## Computed Fermi velocity and density of states near the Fermi level for elemental crystals

The following table holds Fermi velocity and density of states near the Fermi level of 13 elemental crystals, as computed with WC in GPAW. Before these calculations, another method, PBE, relaxes the crystal structures.

| crystal | mean Fermi velocity (×10⁵ m/s) | DOS within 0.2 eV of the Fermi level (states/eV per atom) |
|---|---|---|
| Ag (bcc) | 13.693 | 0.29 |
| Sn (I4_1/amd) | 12.350 | 0.50 |
| Cu (fcc) | 10.865 | 0.30 |
| Mo (bcc) | 7.705 | 0.63 |
| Nb (bcc) | 5.504 | 1.55 |
| Nb (fcc) | 4.861 | 1.56 |
| Nb (hcp) | 4.674 | 1.42 |
| Fe (bcc) | 4.025 | 0.96 |
| Co (fcc) | 3.677 | 1.19 |
| Ru (bcc) | 3.593 | 2.01 |
| Ti (bcc) | 2.963 | 2.30 |
| Ti (hcp) | 2.695 | 1.10 |
| Ni (hcp) | 1.936 | 2.07 |

The Fermi velocity and the density of states near the Fermi level tend to move in opposite directions: a higher Fermi velocity usually comes with a lower density of states near the Fermi level. Not every pair follows the pattern. For Nb (fcc) and Ti (hcp), the Fermi velocities are 4.861 ×10⁵ m/s and 2.695 ×10⁵ m/s, so Nb (fcc) has the higher Fermi velocity, yet the densities of states near the Fermi level are 1.56 states/eV per atom and 1.10 states/eV per atom, and the density of states near the Fermi level of Nb (fcc) is the higher one. Ti (bcc) has the highest density of states near the Fermi level in the table, at 2.30 states/eV per atom, and Ag the lowest, at 0.29 states/eV per atom.